Crystals with the wurtzite structure compared by density, band gap, formation energy and lattice parameter a

Here 13 crystals with the wurtzite structure are set side by side by their density, band gap, formation energy and lattice parameter a. Every value was computed with r2SCAN+D3(BJ) using GPAW.

\begin{tabular}{lrrrr}
\hline
crystal & density (g/cm³) & band gap (eV) & formation energy (eV/atom) & a (Å) \\
\hline
HgF & 10.573 & 0.000 & -1.0336 & 3.1188 \\
HgBr & 7.453 & 0.000 & -0.2609 & 3.8989 \\
HgI & 7.058 & 0.000 & -0.1797 & 4.2417 \\
CuI & 5.824 & 1.727 & -0.3312 & 4.2352 \\
CdSe & 5.616 & 1.124 & -0.7289 & 4.3099 \\
ZnSe & 5.397 & 2.034 & -0.8307 & 3.9660 \\
CuS & 4.662 & 0.000 & -0.2900 & 3.5597 \\
AlSb & 4.266 & 1.432 & -0.2321 & 4.3285 \\
AlAs & 3.736 & 2.126 & -0.5991 & 3.9914 \\
AsS & 3.702 & 0.000 & 0.3945 & 4.6584 \\
MgSe & 3.310 & 3.428 & -1.4683 & 4.2016 \\
MgO & 2.865 & 4.253 & -2.8894 & 3.2908 \\
LiF & 2.195 & 8.490 & -3.1213 & 3.1018 \\
\hline
\end{tabular}

At one end of the range stands AsS, whose lattice parameter a of 4.6584 Å is the largest here. At the other end is LiF, with 3.1018 Å. Broadly speaking, a higher formation energy goes hand in hand with a larger lattice parameter a in this table. The trend does not always hold. HgBr has a higher formation energy than CdSe (-0.2609 eV/atom against -0.7289 eV/atom), yet its lattice parameter a is smaller: 3.8989 Å compared with 4.3099 Å. Another counterexample comes from CuS and MgSe. Although CuS has a higher formation energy (-0.2900 eV/atom versus -1.4683 eV/atom), its lattice parameter a is smaller than that of MgSe, at 3.5597 Å against 4.2016 Å.